This table collects calculated band gap, ionisation energy and electron affinity for 10 films with (11-20) faces, obtained with PBEsol in VASP 6.6.1. The crystal structures were relaxed beforehand with a different method, PBE.

<table>
<tr><th>crystal</th><th>crystal structure</th><th>film</th><th>band gap (eV)</th><th>ionisation energy (eV)</th><th>electron affinity (eV)</th></tr>
<tr><td>SiC(11-20)</td><td>P-6m2</td><td>9.3 Å</td><td>0.7</td><td>5.0</td><td>4.37</td></tr>
<tr><td>Cd2TeSe(11-20)</td><td>R3m</td><td>9.1 Å</td><td>1.3</td><td>5.5</td><td>4.28</td></tr>
<tr><td>AlCuO2(11-20)</td><td>P6_3/mmc</td><td>7.2 Å</td><td>1.5</td><td>4.8</td><td>3.35</td></tr>
<tr><td>AlGaSbAs(11-20)</td><td>P3m1</td><td>6.3 Å</td><td>0.4</td><td>5.1</td><td>4.66</td></tr>
<tr><td>BN(11-20)</td><td>wurtzite</td><td>11.5 Å</td><td>3.9</td><td>6.7</td><td>2.82</td></tr>
<tr><td>AlN(11-20)</td><td>wurtzite</td><td>7.8 Å</td><td>2.6</td><td>5.7</td><td>3.07</td></tr>
<tr><td>LaYO3(11-20)</td><td>P3m1</td><td>7.6 Å</td><td>2.9</td><td>4.2</td><td>1.34</td></tr>
<tr><td>Li3As(11-20)</td><td>P6/mmm</td><td>11.3 Å</td><td>0.8</td><td>4.0</td><td>3.19</td></tr>
<tr><td>SiGeSn2(11-20)</td><td>P3m1</td><td>8.6 Å, H-capped</td><td>0.9</td><td>4.6</td><td>3.71</td></tr>
<tr><td>GaIn2As2P(11-20)</td><td>P3m1</td><td>4.2 Å</td><td>1.6</td><td>5.3</td><td>3.69</td></tr>
</table>

In this table, the electron affinity tends to fall as the band gap rises. Against this tendency, Cd2TeSe(11-20) combines a larger band gap than Li3As(11-20) (1.3 eV against 0.8 eV) with an electron affinity that is larger (4.28 eV against 3.19 eV).

Of all entries, BN(11-20) has the largest band gap, 3.9 eV, and AlGaSbAs(11-20) the smallest, 0.4 eV. A mean band gap of 0.9 eV holds for the 3 crystals that contain arsenic, and a mean of 2.0 eV for all others.